Crystals that contain nickel compared by orbital moment of the most magnetic element, Fermi velocity and volume per atom

For 13 crystals that contain nickel, we calculated orbital moment of the most magnetic element, Fermi velocity and volume per atom with PBEsol, using VASP. The results are given in the following table.

```
crystal,structure,orbital moment of the most magnetic element (μB),mean Fermi velocity (×10⁵ m/s),volume per atom (Å³)
Ni2Pd,CdI2 type,0.064,2.5,12.00
Co2NiRh,Pmm2,0.072,2.8,11.36
MnInNiRh,Pmmm,0.017,4.4,14.23
FeCo2Ni,Pmm2,0.049,2.6,10.54
MnGaNiRh,Pmmm,0.017,4.3,12.69
MnAlNiRh,Pmmm,0.016,4.6,12.62
FeNi2,CdI2 type,0.065,3.4,10.62
CoNi2,CdI2 type,0.070,3.1,10.37
MnAlNiIr,Pmmm,0.029,4.1,12.76
CoNi,WC type,0.063,3.2,10.37
Ni2Pt,CdI2 type,0.059,2.8,12.28
MnAlNiAu,Pmmm,0.019,2.2,13.35
MnGaNi2,I4/mmm,0.024,4.4,11.61
```

The volume per atom and the orbital moment of the most magnetic element tend to move in opposite directions: a larger volume per atom usually comes with a lower orbital moment of the most magnetic element. Against this trend, Co2NiRh has a larger volume per atom than CoNi (11.36 Å³ versus 10.37 Å³), and still the orbital moment of the most magnetic element of Co2NiRh is higher: 0.072 μB against 0.063 μB.

The same kind of deviation is seen between Ni2Pd and FeCo2Ni. The volume per atom of Ni2Pd is larger than that of FeCo2Ni (12.00 Å³ and 10.54 Å³), and yet the orbital moment of the most magnetic element of Ni2Pd is higher, at 0.064 μB against 0.049 μB. Among these crystals, Co2NiRh has the highest orbital moment of the most magnetic element (0.072 μB), while MnAlNiRh has the lowest (0.016 μB).